Data on crystals that contain selenium: mean nearest-neighbour distance, density and formation energy

This table collects calculated mean nearest-neighbour distance, density and formation energy for 6 crystals that contain selenium, obtained with rev-vdW-DF2 as implemented in VASP.

| crystal | structure | mean nearest-neighbour distance (Å) | density (g/cm³) | formation energy (eV/atom) |
|---|---|---|---|---|
| CdSnTeSe | Pm | 2.90 | 6.50 | -0.369 |
| Mg4SnTeSe4 | R3m | 2.80 | 4.76 | -1.032 |
| Re3WTe6Se2 | P3m1 | 2.65 | 9.48 | 0.092 |
| Re2Te3Se | P3m1 | 2.65 | 9.43 | 0.160 |
| V4Te6SeS | P3m1 | 2.61 | 6.35 | -0.425 |
| Mo4Te5Se2S | Cm | 2.59 | 7.23 | -0.427 |

- In general, a higher formation energy goes with a higher density in this table, though not in every case.
- Compared with Mo4Te5Se2S, CdSnTeSe has the higher formation energy (-0.369 eV/atom against -0.427 eV/atom), but its density, 6.50 g/cm³, is lower than the 7.23 g/cm³ of Mo4Te5Se2S.
- At 0.160 eV/atom, the formation energy of Re2Te3Se is the highest in the table, while Mg4SnTeSe4 has the lowest, -1.032 eV/atom.